Calculated density of states near the Fermi level and Fermi velocity of crystals of the CsCl type

What follows is a table of density of states near the Fermi level and Fermi velocity for 7 crystals of the CsCl type, computed with Elk 10.4.9 at the revPBE level. Structural relaxation was done in a separate, earlier step with PBE, and the values here were computed on the resulting structures. The mean atomic mass listed here follows from the formula and is therefore independent of the calculations.

```json
[
  {"crystal": "YHg", "DOS within 0.2 eV of the Fermi level (states/eV per atom)": 1.045, "mean Fermi velocity (×10⁵ m/s)": 3.608, "mean atomic mass (u)": 145},
  {"crystal": "YAu", "DOS within 0.2 eV of the Fermi level (states/eV per atom)": 0.601, "mean Fermi velocity (×10⁵ m/s)": 6.022, "mean atomic mass (u)": 143},
  {"crystal": "ZrRu", "DOS within 0.2 eV of the Fermi level (states/eV per atom)": 0.302, "mean Fermi velocity (×10⁵ m/s)": 6.011, "mean atomic mass (u)": 96},
  {"crystal": "GaRu", "DOS within 0.2 eV of the Fermi level (states/eV per atom)": 0.936, "mean Fermi velocity (×10⁵ m/s)": 4.620, "mean atomic mass (u)": 85},
  {"crystal": "YZn", "DOS within 0.2 eV of the Fermi level (states/eV per atom)": 1.127, "mean Fermi velocity (×10⁵ m/s)": 3.047, "mean atomic mass (u)": 77},
  {"crystal": "TiRu", "DOS within 0.2 eV of the Fermi level (states/eV per atom)": 0.270, "mean Fermi velocity (×10⁵ m/s)": 6.329, "mean atomic mass (u)": 74},
  {"crystal": "AlRu", "DOS within 0.2 eV of the Fermi level (states/eV per atom)": 0.821, "mean Fermi velocity (×10⁵ m/s)": 5.393, "mean atomic mass (u)": 64}
]
```

The Fermi velocity is highest for TiRu, with 6.329 ×10⁵ m/s, and lowest for YZn, with 3.047 ×10⁵ m/s. Across the table, crystals with a higher density of states near the Fermi level tend to have a lower Fermi velocity, although the trend is not strict. An example that runs the other way is YAu, whose density of states near the Fermi level of 0.601 states/eV per atom is higher than the 0.302 states/eV per atom of ZrRu, while its Fermi velocity, 6.022 ×10⁵ m/s, is higher than the 6.011 ×10⁵ m/s found for ZrRu.